Using SevenNet 0.13.0 with SevenNet-l3i5, the formation energy, longitudinal speed of sound, elastic constant C11 and density were calculated for 8 crystals of space group P4/mmm, and the results are collected in the table below. Whether all of these crystals can be made is not something these calculations can show. Some of them exist only on paper.

<table>
<tr><th>crystal</th><th>formation energy (eV/atom)</th><th>longitudinal speed of sound (km/s)</th><th>C11 (GPa)</th><th>density (g/cm³)</th></tr>
<tr><td>HfNbCN</td><td>-1.164</td><td>6.6</td><td>471.5</td><td>10.7</td></tr>
<tr><td>SrNb2PbO6</td><td>-2.349</td><td>6.0</td><td>319.2</td><td>7.0</td></tr>
<tr><td>AlCuRh2</td><td>-0.556</td><td>5.5</td><td>318.3</td><td>9.2</td></tr>
<tr><td>ZrTiPb2O6</td><td>-2.318</td><td>5.8</td><td>268.9</td><td>7.8</td></tr>
<tr><td>NbSeF2</td><td>-1.904</td><td>6.1</td><td>249.3</td><td>4.1</td></tr>
<tr><td>HfVNi2</td><td>-0.273</td><td>4.6</td><td>189.3</td><td>10.2</td></tr>
<tr><td>YCd4PO4</td><td>-1.251</td><td>4.6</td><td>160.3</td><td>6.2</td></tr>
<tr><td>MnCrS2</td><td>-0.477</td><td>5.3</td><td>118.8</td><td>4.4</td></tr>
</table>

The 3 crystals that contain niobium have a mean longitudinal speed of sound of 6.2 km/s, while the others have a mean longitudinal speed of sound of 5.2 km/s. Crystals with a higher elastic constant C11 mostly have a higher longitudinal speed of sound as well, although this is a tendency and not a strict rule. AlCuRh2 departs from this tendency: its elastic constant C11 is higher than that of NbSeF2 (318.3 GPa against 249.3 GPa), yet its longitudinal speed of sound is lower (5.5 km/s against 6.1 km/s).